Calculated band gap and effective electron mass of crystals of space group Cm

Listed below are the band gap and effective electron mass of 8 crystals of space group Cm, as calculated using r2SCAN and the VASP code. These calculations were performed on structures relaxed earlier with PBEsol. The mean atomic mass was obtained from the formula and not from the calculations.

| crystal | band gap (eV) | mean atomic mass (u) | electron mass (mₑ) |
|---|---|---|---|
| ZrSnPb2O6 | 3.03 | 72.0 | 0.35 |
| GaAl3N4 | 4.09 | 25.8 | 0.28 |
| Al2Ga4SbAs5 | 0.60 | 69.1 | 0.07 |
| WGeO5 | 2.45 | 48.1 | 1.49 |
| AlGa2In3N6 | 1.07 | 49.6 | 0.13 |
| AlGa2Sb2As | 0.49 | 80.8 | 0.08 |
| ScIn3N4 | 1.11 | 55.7 | 0.15 |
| AlGa2In2As5 | 0.78 | 77.1 | 0.05 |

The effective electron mass tends to be larger where the band gap is larger, although the trend is not strict. An exception is GaAl3N4: its band gap (4.09 eV) is larger than that of WGeO5 (2.45 eV), yet its effective electron mass (0.28 mₑ) is smaller than that of WGeO5 (1.49 mₑ).